## Calculated work function and mean nearest-neighbour distance of films that contain barium

Calculations with PBEsol in GPAW 26.7.0 supply the work function and mean nearest-neighbour distance of the 8 films that contain barium gathered in the following table.

```
crystal	crystal structure	film	work function (eV)	mean nearest-neighbour distance (Å)
Ba3Sn7Pb8(11-20)	–	8 Å, Pb at the surface	3.686	3.190
BaSn5(11-20)	P6/mmm	8.0 Å	3.730	3.159
BaGa2Sn(0001)	–	8 Å, Ga at the surface	2.532	2.938
BaAu2Sn2(100)	P4/nmm	7.1 Å	3.823	2.912
Ba3Zn6Bi2As4(101)	–	12 Å, Bi at the surface	3.708	2.695
Ba3Sc2Si10(11-20)	–	10 Å, Sc at the surface	4.676	2.682
BaRh2As2(101)	I4/mmm	7.7 Å	3.813	2.567
BaNi2As2(001)	C2/m	11.7 Å	4.221	2.482
```

Of the crystals listed, Ba3Sc2Si10(11-20) has the largest work function, 4.676 eV, and BaGa2Sn(0001) the smallest, 2.532 eV. As a rule, the work function tends to be smaller where the mean nearest-neighbour distance is larger. An exception appears with Ba3Sn7Pb8(11-20) and BaGa2Sn(0001). Although Ba3Sn7Pb8(11-20) has the larger mean nearest-neighbour distance (3.190 Å against 2.938 Å), its work function of 3.686 eV is larger than the 2.532 eV of BaGa2Sn(0001).